## Table of band gap, mean nearest-neighbour distance and density for crystals of space group Cm that contain oxygen

For 15 crystals of space group Cm that contain oxygen I computed the band gap, mean nearest-neighbour distance and density using r2SCAN as implemented in VASP. The values are collected below.

```
crystal	band gap (eV)	mean nearest-neighbour distance (Å)	density (g/cm³)
BaSrBi2O6	0.418	2.238	7.594
SnPbBiSbCl2O4	2.043	2.400	6.905
BaSrHfTiO6	2.936	2.155	6.872
Hf2TiNbO8	0.000	2.006	6.616
W3MoO12	1.510	1.786	6.203
ZrHfNb2O8	0.000	2.011	6.098
Zn2CdO3	0.662	2.005	6.083
Ba3SrCu4O8	0.000	2.061	5.727
Ba2SrTi3O9	2.560	2.068	5.688
MgCu7O8	0.000	1.924	5.503
HfAl2MoO8	1.781	1.827	5.319
AlGaO3	3.986	1.824	4.821
TiNbO4	0.000	1.909	4.466
Ti2FeRuO6	0.000	1.870	4.099
Ti3N2O3	1.976	1.936	3.986
```

- As far as I can tell, the mean nearest-neighbour distance and the band gap vary independently in this table.
- Averaged over the 3 crystals that contain niobium, the band gap is 0.000 eV. For the rest it is 1.489 eV.
- Ba3SrCu4O8 and Ba2SrTi3O9 have nearly the same mean nearest-neighbour distance (2.061 Å and 2.068 Å), but clearly different values of band gap: 0.000 eV and 2.560 eV.